The table below gives the net spin moment per atom and mean nearest-neighbour distance of 13 crystals of four elements, which I calculated with PBEsol in VASP.

```
crystal,net moment per atom (μB),mean nearest-neighbour distance (Å)
Ba2FeSnO6 (P4/mmm),0.37,2.13
KErZnH6 (P3m1),0.30,1.91
CaRu2PbO6 (R3m),0.33,2.06
Ca2TiCrO6 (P4/mmm),0.20,2.04
Fe3CoNi4Pd4 (Pmm2),1.19,2.55
CrFeCo6Si8 (R3),0.12,2.29
Fe8Co4Ni3Pd (Pmm2),1.77,2.46
Fe2Co3Ni6Ru (Cm),0.99,2.45
MnCu2GeTe4 (I-42m),0.55,2.56
Cs2NaMnF6 (Fm-3m),0.40,2.22
MnFeNi3Ir3 (P-4m2),0.74,2.55
Mn2ZnCdTe4 (Cm),1.25,2.68
CoNi2Cu2Rh (Pmm2),0.60,2.46
```

- The mean nearest-neighbour distance is largest for Mn2ZnCdTe4 and smallest for KErZnH6.
- Where the net spin moment per atom is larger, the mean nearest-neighbour distance tends to be larger too.
- The tendency does not hold for Fe8Co4Ni3Pd and MnCu2GeTe4. Although Fe8Co4Ni3Pd has the larger net spin moment per atom, 1.77 μB compared with 0.55 μB, its mean nearest-neighbour distance of 2.46 Å is smaller than the 2.56 Å of MnCu2GeTe4.